# Isotopically pure lattice thermal conductivity at 300 K and volume per atom for a set of crystals that contain selenium

The isotopically pure lattice thermal conductivity at 300 K and volume per atom in this table were calculated for 20 crystals that contain selenium with PET-MAD-S 1.6. The calculations were run in UPET 0.3.1.

```
crystal        structure  lattice thermal conductivity at 300 K, single isotopes (W/(m K))  volume per atom (Å³)
Zn6SeS5             P3m1                                                                19                  20.1
NaNbSe2         P6_3/mmc                                                                10                  20.5
MgCdSe2             R-3m                                                                 2                  21.7
GaCuSe2            I-42d                                                                 6                  21.9
Zn3Cd3Se2S4         P3m1                                                                 7                  23.4
Zn3Hg3Se2S4         P3m1                                                                 1                  23.8
ZnGaAgSe3             Cm                                                                 2                  24.2
Cu2AgSbSe4         I-42m                                                                 1                  24.2
ZnCd2SeS2          I-4m2                                                                 6                  24.3
KLiSe             P4/nmm                                                                 4                  24.4
InCuSe2            I-42d                                                                 6                  24.6
MgPbSe2             R-3m                                                                 2                  24.9
MgCd2SeS2          I-4m2                                                                 7                  25.5
MgCdSeS             Pmm2                                                                10                  25.7
MgSe         zinc blende                                                                30                  26.4
Zn3CdTe2Se2         P3m1                                                                 5                  27.1
MgCdSe2             P3m1                                                                 9                  27.5
MgHgSe2             P3m1                                                                 2                  28.1
CdSe            wurtzite                                                                 8                  28.8
CaSe            P6_3/mmc                                                                13                  32.0
```

For the crystals listed, the isotopically pure lattice thermal conductivity at 300 K and the volume per atom appear to be unrelated in any clear way.